# Calculated Fermi velocity and mean nearest-neighbour distance for crystals of two elements

This file holds Fermi velocity and mean nearest-neighbour distance for 14 crystals of two elements. The values come from TM calculations run in VASP.

| crystal | structure | mean Fermi velocity (×10⁵ m/s) | mean nearest-neighbour distance (Å) |
|---|---|---|---|
| LiO | zinc blende | 1.68 | 1.8876 |
| MoC | WC type | 5.60 | 2.1896 |
| Al2Cu | antifluorite | 11.32 | 2.4704 |
| NiCu3 | Cmmm | 4.66 | 2.4914 |
| Ni3Pt | Cu3Au type | 2.75 | 2.5492 |
| PtAs | NiAs type | 6.31 | 2.6049 |
| AlOs3 | Fm-3m | 2.62 | 2.6264 |
| ZnPd3 | Cmmm | 3.83 | 2.6959 |
| AlMo3 | Fm-3m | 4.44 | 2.7053 |
| AlPd3 | Cu3Au type | 3.47 | 2.7279 |
| TaRh3 | Cu3Au type | 5.34 | 2.7324 |
| MnCd2 | P4/mmm | 5.96 | 2.7567 |
| TaPt3 | Cu3Au type | 2.54 | 2.7973 |
| AuSn | NiAs type | 11.46 | 2.8099 |

Knowing the mean nearest-neighbour distance of a crystal here does not help predict its Fermi velocity. Compare TaPt3 (mean nearest-neighbour distance 2.7973 Å, Fermi velocity 2.54 ×10⁵ m/s) with AuSn (mean nearest-neighbour distance 2.8099 Å, Fermi velocity 11.46 ×10⁵ m/s). The mean nearest-neighbour distance is close, the Fermi velocity is clearly different. Among these crystals, the Fermi velocity of AuSn is highest, at 11.46 ×10⁵ m/s. The Fermi velocity of LiO is lowest, at 1.68 ×10⁵ m/s.